**Computed minimum direct gaps for crystals that contain oxygen**

The table lists the calculated minimum direct gaps of 13 crystals that contain oxygen, obtained with LDA (VWN) in FLEUR. The calculations use structures previously relaxed with PBEsol. The mean atomic mass is not computed but derived from the chemical formula.

```
crystal    structure  minimum direct gap (eV)  mean atomic mass (u)
Ta2Hg2O7       Fd-3m                     0.97                 79.55
HfTiPb2O6      Fm-3m                     2.47                 73.68
HfTiPb2O6     P4/mmm                     1.61                 73.68
LaLuO3          R-3c                     3.82                 72.38
HfO2          Pca2_1                     4.50                 70.16
La2O3           Pbcn                     3.89                 65.16
ZrSeO         P4/nmm                     0.45                 62.06
Cu2O           Pn-3m                     0.59                 47.70
Ba2LiBrO6      Fm-3m                     0.49                 45.75
CaTi2PbO6       P4mm                     2.70                 43.90
MgGeO2        Cmc2_1                     2.38                 32.23
MgZnO2          C2/m                     2.41                 30.42
YScSi2O7          C2                     4.84                 27.46
```

In this set, the mean atomic mass does not follow the minimum direct gap in any clear way. The minimum direct gap ranges from 0.45 eV for ZrSeO to 4.84 eV for YScSi2O7.